For 12 point defects in crystals that contain silver, the table gives the change in volume per atom and distance to the site's neighbours as calculated in VASP at the PBEsol level.

| crystal | crystal structure | defect | change in volume (%) | mean distance to neighbours (Å) |
|---|---|---|---|---|
| LaAgPb5 | P4/mmm | Zr-doped, cell of 28 atoms | -1.46 | 3.3700 |
| Lu2TlAg | Heusler | 12.5% Au | -0.22 | 3.0683 |
| Cu3Ag3Sn2 | Pmm2 | 12.5% In | -0.20 | 2.8697 |
| Ag | P6_3/mmc | 2.78% Au | 0.02 | 2.8697 |
| Cu5AgSn2 | Pmm2 | 25% Sb | 0.68 | 2.8268 |
| CuAgPt | P3m1 | 11.1% Au | 0.65 | 2.7677 |
| Ga3AgAs2Se2 | P-4m2 | Pb-doped, cell of 32 atoms | 2.41 | 2.7614 |
| AgPtRu2 | P3m1 | 5.56% Au | 0.61 | 2.7323 |
| Li5AgCl6 | P-3m1 | Se-doped, cell of 48 atoms | 0.86 | 2.6183 |
| Al4Co2NiAg | Pmmm | 25% Au | 4.76 | 2.5990 |
| Ni7Ag | Fm-3m | 3.57% Co | 0.01 | 2.5021 |
| Ag2F | CdI2 type | Cd-doped, cell of 27 atoms | 1.10 | 2.3110 |

Of all entries, Al4Co2NiAg with 25% Au has the largest change in volume per atom (4.76 %) and Zr-doped LaAgPb5 the smallest change in volume per atom (-1.46 %). There is a tendency for the distance to the site's neighbours to be smaller when the change in volume per atom is larger. The tendency does not hold for Cu5AgSn2 with 25% Sb and Ni7Ag with 3.57% Co. Although Cu5AgSn2 with 25% Sb has a larger change in volume per atom (0.68 % against 0.01 %), its distance to the site's neighbours of 2.8268 Å is larger than the 2.5021 Å of Ni7Ag with 3.57% Co.